None of the values below were measured. The densities of states near the Fermi level of these 12 crystals of space group R-3m that contain nitrogen were calculated with PBEsol in SIESTA 5.4.2. The atoms sit where a prior relaxation with PBE placed them. The column for mean atomic mass is the exception here: it is read off the formula, not computed.

```
crystal   mean atomic mass (u)  DOS within 0.2 eV of the Fermi level (states/eV per atom)
Mo3N2                     63.2                                                      0.723
TaMo3N4                   65.6                                                      0.658
ZrMoN2                    53.8                                                      0.550
Zr2W3N5                   80.4                                                      0.463
Zr2Nb3N5                  53.1                                                      0.433
Hf2Ti3N5                  57.1                                                      0.398
Zr2Ta3N5                  79.5                                                      0.394
Ti5C2N3                   30.5                                                      0.332
Zr3Hf2N5                  70.1                                                      0.330
Nb2CN                     53.0                                                      0.311
Ge3N2                     49.2                                                      0.297
Hf5C2N3                   95.8                                                      0.224
```

Mo3N2 tops the list for density of states near the Fermi level with 0.723 states/eV per atom, while Hf5C2N3 comes last with 0.224 states/eV per atom. In this table, mean atomic mass and density of states near the Fermi level show no clear relation to each other.